## Minimum optical phonon frequency, maximum zone-centre phonon frequency without LO shift and mean nearest-neighbour distance for crystals that contain tungsten

Here we look at 12 crystals that contain tungsten. For each one, the table gives the minimum optical phonon frequency, maximum zone-centre phonon frequency without LO shift and mean nearest-neighbour distance, calculated with MACE-MPA-0 using MACE 0.3.16.

```
crystal    structure  min. optical phonon at Γ (cm⁻¹)  max. phonon at Γ, no LO shift (cm⁻¹)  mean nearest-neighbour distance (Å)
NbV2WO8         Pmmm                           -189.4                                   651                                2.002
W3MoO12           P4                           -100.5                                  1022                                1.866
NbW2           P-3m1                            149.8                                   237                                2.783
Nb2WCN2         P3m1                            101.9                                   504                                2.198
TiAl4W          Amm2                            130.2                                   342                                2.674
TiCo6W        P4/mmm                            136.3                                   274                                2.536
VW2Si6          C2/m                            136.7                                   392                                2.554
TaNbWC3         Imm2                            -42.8                                   568                                2.199
TiNbCo9W        P4mm                             98.8                                   276                                2.538
TaW3      Cu3Au type                             35.1                                   151                                2.902
WMo2Si6         Immm                            130.7                                   410                                2.611
NbWMoSi6        Imm2                            130.3                                   395                                2.622
```

- Of all the crystals in the table, TaW3 has the largest mean nearest-neighbour distance, 2.902 Å, and W3MoO12 has the smallest, 1.866 Å.
- There is a tendency here: a higher maximum zone-centre phonon frequency without LO shift usually goes along with a smaller mean nearest-neighbour distance.
- The trend is not followed by NbWMoSi6 and TiCo6W. The maximum zone-centre phonon frequency without LO shift of NbWMoSi6 is higher (395 cm⁻¹, against 274 cm⁻¹ for TiCo6W), while the mean nearest-neighbour distance of NbWMoSi6, at 2.622 Å, is larger than the 2.536 Å of TiCo6W.

If you spot a negative number among the phonon frequencies below, read it as an imaginary frequency. Imaginary frequencies mean the structure is not stable in the form shown.